### Crystals of space group Amm2 that contain zinc, formation energy, volume per atom and band gap

The table holds 11 crystals of space group Amm2 that contain zinc with their formation energy, volume per atom and band gap, all calculated with PBE using GPAW.

```
crystal     formation energy (eV/atom)  volume per atom (Å³)  band gap (eV)
Zn3CdSe4                         -0.67                 25.00          0.833
Zn3AlPt3Sn                       -0.39                 15.94          0.000
MgZn3S4                          -0.97                 20.87          2.182
Zn3CdS4                          -0.76                 21.54          1.564
Zn3AlPt3Pb                       -0.29                 16.81          0.000
Ca2ZnPt                          -0.63                 24.86          0.000
Zn3CdTe4                         -0.45                 30.90          0.833
CaZn3O4                          -1.71                 14.17          1.245
Nb3Zn4W3                          0.17                 15.70          0.000
Ta3Nb3Zn4                         0.09                 16.64          0.000
Zn2TeSe                          -0.31                 23.38          0.000
```

I checked whether the formation energy tracks the volume per atom, and in this set it does not in any clear way. Down the group (Zn3CdS4 21.54 Å³, Zn3CdSe4 25.00 Å³, Zn3CdTe4 30.90 Å³) the volume per atom climbs steadily, with no step going the other way. Zn3CdTe4 has the largest volume per atom in the table (30.90 Å³), and CaZn3O4 has the smallest volume per atom (14.17 Å³). I split the table: the 3 crystals that contain cadmium average 25.81 Å³ in volume per atom, the remaining ones 18.55 Å³.